Below are PBEsol results for 10 point defects in crystals that contain nitrogen. The calculations were run in VASP 6.6.1 and give the maximum gap near the Fermi level and maximum atomic spin moment of each crystal.

```
crystal    crystal structure                                                                                            defect  max. gap near the Fermi level (eV)  max. spin moment of an atom (μB)
HfNF            half-Heusler                                                                         Y-doped, cell of 48 atoms                               3.739                              0.07
Si3N4                  I-43d                                                                                          8.33% In                               3.616                              0.08
NaLi3H8N4                I-4                                                        Li vacancy (4-fold site), cell of 31 atoms                               2.510                              0.11
AlAsN2O                   Cc                                                                        Hg-doped, cell of 30 atoms                               2.368                              0.24
Al3B5N8                   Cm                                                         B vacancy (site 4 of 5), cell of 31 atoms                               2.062                              0.23
MgGeN2                Pna2_1                                                                         C-doped, cell of 32 atoms                               1.827                              0.33
P3N5                    Imm2                                                                         C-doped, cell of 32 atoms                               1.796                              0.30
ScAl2GaN4                 Pm  N vacancy (next to 1 Al, 1 Ga and 2 Sc), +3% biaxial strain in the (010) plane, cell of 31 atoms                               1.244                              0.15
MgGa2GeN4                I-4                                                                      Mg vacancy, cell of 31 atoms                               1.007                              0.33
YAl2InN4               P-42m                                                                                             25% C                               0.625                              0.35
```

Maximum atomic spin moment and maximum gap near the Fermi level tend to move in opposite directions. Where the maximum atomic spin moment is larger, the maximum gap near the Fermi level is usually smaller. An example against the trend is Hg-doped AlAsN2O. Its maximum atomic spin moment of 0.24 μB exceeds the 0.15 μB of the N vacancy in ScAl2GaN4. Its maximum gap near the Fermi level of 2.368 eV is nonetheless larger than that of the N vacancy in ScAl2GaN4, which is 1.244 eV. Of all crystals listed, Y-doped HfNF has the largest maximum gap near the Fermi level (3.739 eV). YAl2InN4 with 25% C has the smallest maximum gap near the Fermi level (0.625 eV).